Substitution energy, change in volume per atom and distance to the site's neighbours in a set of point defects in crystals that contain sulfur

The following table holds calculated values. It gives the substitution energy, change in volume per atom and distance to the site's neighbours for 7 point defects in crystals that contain sulfur. The calculations used PBE+D3(BJ) in GPAW.

| crystal | crystal structure | defect | substitution energy (eV) | change in volume (%) | mean distance to neighbours (Å) |
|---|---|---|---|---|---|
| ZrHf3SeS7 | Cm | V-doped, cell of 24 atoms | 2.9 | -2.968 | 2.4300 |
| InS | P6_3/mmc | Zn-doped, cell of 32 atoms | 0.7 | -1.696 | 2.4300 |
| WS2 | P6_3/mmc | Ga-doped, +4.5% biaxial strain in the (0001) plane, cell of 24 atoms | 3.7 | -0.649 | 2.4829 |
| HfSeS | P2/m | Zr-doped, −3% biaxial strain in the (100) plane, cell of 24 atoms | 0.0 | -0.104 | 2.5755 |
| Mo2SeS3 | P-6m2 | Nb-doped, cell of 36 atoms | -0.4 | 0.233 | 2.4903 |
| NbS2 | P6_3/mmc | Ta-doped, cell of 24 atoms | 0.0 | 0.270 | 2.4613 |
| WMoTeS3 | P3m1 | Bi-doped, cell of 36 atoms | 4.6 | 2.819 | 2.8982 |

Among these crystals, the change in volume per atom is largest for Bi-doped WMoTeS3 (2.819 %). It is smallest for V-doped ZrHf3SeS7 (-2.968 %). The table shows a tendency. The change in volume per atom mostly grows with the distance to the site's neighbours. Compare Zr-doped HfSeS with Ta-doped NbS2. The distance to the site's neighbours is larger for Zr-doped HfSeS (2.5755 Å against 2.4613 Å). The change in volume per atom is smaller for Zr-doped HfSeS (-0.104 % against 0.270 %). This runs against the tendency. We consider neutral defects only. Each energy assumes that atoms are exchanged with the pure elements.